# Computed change in volume per atom, density of states near the Fermi level and distance to the site's neighbours for oxygen-doped crystals

We ran PBE calculations in Quantum ESPRESSO 7.5 for 7 oxygen-doped crystals. The table shows the resulting change in volume per atom, density of states near the Fermi level and distance to the site's neighbours.

| crystal | crystal structure | defect | change in volume (%) | DOS within 0.4 eV of the Fermi level (states/eV per atom) | mean distance to neighbours (Å) |
|---|---|---|---|---|---|
| Ti2C | R-3m | O-doped, cell of 36 atoms | -0.58 | 0.7 | 2.12 |
| ZrTiN | Cmmm | O-doped, cell of 24 atoms | 0.00 | 0.6 | 2.17 |
| MoN | WC type | O-doped, cell of 36 atoms | 1.05 | 0.5 | 2.29 |
| TiN | rock salt | O-doped, cell of 32 atoms | 0.39 | 0.4 | 2.23 |
| TaC | rock salt | O-doped, cell of 32 atoms | 0.47 | 0.3 | 2.39 |
| TaMoN2 | P6_3/mmc | O-doped, cell of 32 atoms | 0.38 | 0.3 | 2.28 |
| Ti4C3N | Pm-3m | O-doped, cell of 32 atoms | 0.16 | 0.3 | 2.21 |

Where the change in volume per atom is larger, the distance to the site's neighbours is usually larger too. The trend fails for O-doped MoN and O-doped TaC. O-doped MoN has the larger change in volume per atom of the two, 1.05 % against 0.47 %. Still, its distance to the site's neighbours is smaller, at 2.29 Å against 2.39 Å. The mean distance to the site's neighbours is 2.18 Å for the 4 crystals that contain titanium and 2.32 Å for the rest.